**Results for crystals of four elements: formation energy and volume per atom**

The table lists the formation energy and volume per atom of 10 crystals of four elements, calculated with MACE-MPA-0 in MACE. No calculation is needed for the mean atomic mass, which follows from the formula. Such calculations leave open whether each crystal here can actually be made, and a few are known only on paper.

```
crystal	structure	mean atomic mass (u)	formation energy (eV/atom)	volume per atom (Å³)
Zr2NbGeO8	P-4m2	39.7	-2.7413	11.261
HfAl2PbO6	I-42m	53.6	-2.7122	10.705
Ba2ScNbS6	Fm-3m	60.5	-1.5908	24.555
La3AgGeS7	P6_3	68.5	-1.5337	23.555
Al4InBN6	Cm	26.5	-0.9579	10.600
ScAlGa2N4	P2/m	33.4	-0.7693	9.922
ZrPtP2Cl2	P2/m	69.9	-0.5608	20.902
CaLi4MgSn2	R-3m	41.2	-0.4128	20.018
NbNiSi2Ge2	F222	58.8	-0.1337	14.578
NiCuAgSn	Pm	87.2	0.0363	15.581
```

The volume per atom ranges from 9.922 Å³ for ScAlGa2N4 to 24.555 Å³ for Ba2ScNbS6. Where the volume per atom is larger, the mean atomic mass is mostly higher too.

An exception is Ba2ScNbS6: its volume per atom is larger than that of NiCuAgSn (24.555 Å³ against 15.581 Å³), yet its mean atomic mass is lower (60.5 u against 87.2 u). The comparison of CaLi4MgSn2 with NbNiSi2Ge2 runs counter to the tendency as well: a larger volume per atom, 20.018 Å³ as opposed to 14.578 Å³, goes with a mean atomic mass that is lower, 41.2 u as opposed to 58.8 u.